**On the densities of crystals that contain titanium**

For 10 crystals that contain titanium, the densities were computed with Quantum ESPRESSO using PBEsol. The values are collected in the table below. As for the mean atomic mass, it follows from the formula alone and is not a product of the calculations.

| crystal | structure | density (g/cm³) | mean atomic mass (u) |
|---|---|---|---|
| Hf3Ti3Al2Pt | Amm2 | 9.4 | 103 |
| TiIrSi2 | Pmc2_1 | 8.8 | 74 |
| HfTiNb2C4 | R3m | 8.7 | 58 |
| TiNbPb2O6 | P4/mmm | 8.6 | 65 |
| TiFeCo2 | Heusler | 7.8 | 55 |
| HfTi2VSi4 | Pmmm | 6.3 | 55 |
| NaTi2BiO6 | R3 | 6.1 | 42 |
| TiCrAlC | P-6m2 | 4.7 | 35 |
| Ti3NbO8 | Pmm2 | 2.9 | 30 |
| TiSiO4 | Pmc2_1 | 2.1 | 23 |

Of the crystals listed, Hf3Ti3Al2Pt has the highest density, at 9.4 g/cm³, and TiSiO4 the lowest, at 2.1 g/cm³. Broadly speaking, mean atomic mass and density move together: the crystals whose mean atomic mass is higher mostly show a higher density. A comparison of TiNbPb2O6 with HfTiNb2C4 runs the other way. With 65 u against 58 u, the mean atomic mass of TiNbPb2O6 is higher, while its density, 8.6 g/cm³ against 8.7 g/cm³, is lower. Averaged over the 4 crystals that contain oxygen, the density is 4.9 g/cm³, whereas the others average 7.6 g/cm³.

These results do not settle whether every crystal in the list can be made, and some of them have been described only on paper.